### Change in volume per atom and substitution energy of point defects in crystals that contain aluminium

We use UPET 0.3.1 with PET-OMat-S to calculate the change in volume per atom and substitution energy of 11 point defects in crystals that contain aluminium. The table shows the results.

```
crystal     crystal structure                      defect  change in volume (%)  substitution energy (eV)
GaAl3N4                  P3m1  Fe-doped, cell of 32 atoms                  0.26                       2.3
Al3CoNi2                P-3m1  Sn-doped, cell of 36 atoms                  1.83                       1.6
AlGaO3                    R3c  In-doped, cell of 40 atoms                  1.78                       1.2
TiNbAl6                  C2/m  In-doped, cell of 24 atoms                  1.77                       0.8
Al4CuIr                  I422  Cd-doped, cell of 24 atoms                  2.50                       0.8
Al3SbAs2                I-4m2  Ge-doped, cell of 30 atoms                 −1.34                       0.6
Al4Co2NiIr             P4/mmm  Fe-doped, cell of 32 atoms                 −0.21                       0.5
AlGa2InS6                  R3  Zn-doped, cell of 30 atoms                  1.03                       0.4
Al3InSb3As                R3m  Zn-doped, cell of 32 atoms                 −1.66                       0.0
BaSrAlGa3                P3m1  La-doped, cell of 24 atoms                 −1.28                      −0.4
CdAl2O4                spinel  Ga-doped, cell of 56 atoms                 −1.59                      −1.1
```

As a rule, the table shows a larger change in volume per atom for crystals whose substitution energy is higher. Fe-doped GaAl3N4 does not follow this trend. Its substitution energy is higher than that of Cd-doped Al4CuIr (2.3 eV against 0.8 eV), but its change in volume per atom is smaller (0.26 % against 2.50 %). We find a further exception in Ge-doped Al3SbAs2 and Zn-doped AlGa2InS6. Although Ge-doped Al3SbAs2 has the higher substitution energy (0.6 eV for Ge-doped Al3SbAs2, 0.4 eV for Zn-doped AlGa2InS6), its change in volume per atom of −1.34 % is smaller than the 1.03 % of Zn-doped AlGa2InS6.